Below are 21 point defects in crystals that contain arsenic. Their outward shift of the neighbours, maximum shift of a host atom and defect formation energy were computed at the MACE-MPA-0 level with MACE.

```
crystal     crystal structure                                                                 defect  mean outward shift of neighbours (Å)  max. shift of a host atom (Å)  defect formation energy (eV)
K2Be2AsP                P-6m2                                    Be-on-As antisite, cell of 24 atoms                                 -0.01                            0.0                          4.33
CaFe2As2               I4/mmm                                           Ca vacancy, cell of 24 atoms                                 -0.01                            0.0                          2.67
Nb4AsP3                    Cm                              P vacancy (site 2 of 3), cell of 23 atoms                                  0.03                            0.1                          3.45
AlIn2As2P                Imm2                                    As-on-In antisite, cell of 30 atoms                                 -0.05                            0.1                          1.43
Tl3AsSe3                  R3m                                    Se-on-As antisite, cell of 28 atoms                                  0.04                            0.1                          0.91
NiAs                NiAs type                                           Ni vacancy, cell of 31 atoms                                 -0.04                            0.1                          0.78
Ga2InAs3                 Pmm2                                    Ga-on-In antisite, cell of 24 atoms                                 -0.13                            0.1                         -0.22
AlGaIn2As4                R3m                      Al-on-In antisite (site 1 of 2), cell of 32 atoms                                 -0.14                            0.2                         -0.53
RuAs2                    Pnnm                                           Ru vacancy, cell of 23 atoms                                 -0.09                            0.2                          2.60
SrPd2As2               P4/nmm                             Pd vacancy (5-fold site), cell of 29 atoms                                 -0.12                            0.2                          1.28
Al8AsP7                   R3m                             Al vacancy (site 5 of 8), cell of 47 atoms                                 -0.15                            0.2                          3.97
Al7Sb6As                  R3m                             Al vacancy (site 3 of 7), cell of 41 atoms                                 -0.25                            0.3                          2.06
AlGa2As2P               I-4m2                                           Ga vacancy, cell of 29 atoms                                 -0.21                            0.3                          2.94
In7As5P2                  R3m                             In vacancy (site 2 of 7), cell of 41 atoms                                 -0.29                            0.3                          2.56
AlIn3As4                  R3m                             In vacancy (site 2 of 3), cell of 31 atoms                                 -0.31                            0.3                          1.98
Al5GaAs6                 P3m1                             As vacancy (site 1 of 6), cell of 35 atoms                                 -0.32                            0.3                          3.54
Al4BAs5                   R3m                             As vacancy (site 3 of 5), cell of 29 atoms                                 -0.37                            0.4                          2.92
Ca3VAs2C                P-6m2                                            V vacancy, cell of 27 atoms                                  0.40                            0.4                          0.38
Ga2AsP                  P-4m2                                            P vacancy, cell of 31 atoms                                 -0.39                            0.4                          2.81
AlAs                     Imm2  As vacancy, −1.6% biaxial strain in the (110) plane, cell of 31 atoms                                 -0.38                            0.5                          2.11
Al3Sb2As                P-4m2                             Sb vacancy (site 3 of 3), cell of 23 atoms                                 -0.29                            1.1                          2.98
```

- For the V vacancy in Ca3VAs2C the outward shift of the neighbours is 0.40 Å, the largest value in the table. For the P vacancy in Ga2AsP it is -0.39 Å, the smallest value.
- Compare any two crystals in the table. In most cases, the one with the larger outward shift of the neighbours has the smaller maximum shift of a host atom.
- An example against the trend is the V vacancy in Ca3VAs2C compared with the Ga-on-In antisite in Ga2InAs3. With 0.40 Å against -0.13 Å, the V vacancy in Ca3VAs2C has the larger outward shift of the neighbours. Its maximum shift of a host atom, however, is larger: 0.4 Å against 0.1 Å.

Two conventions apply. The defects are neutral. Their energies are for atoms exchanged with the pure elements.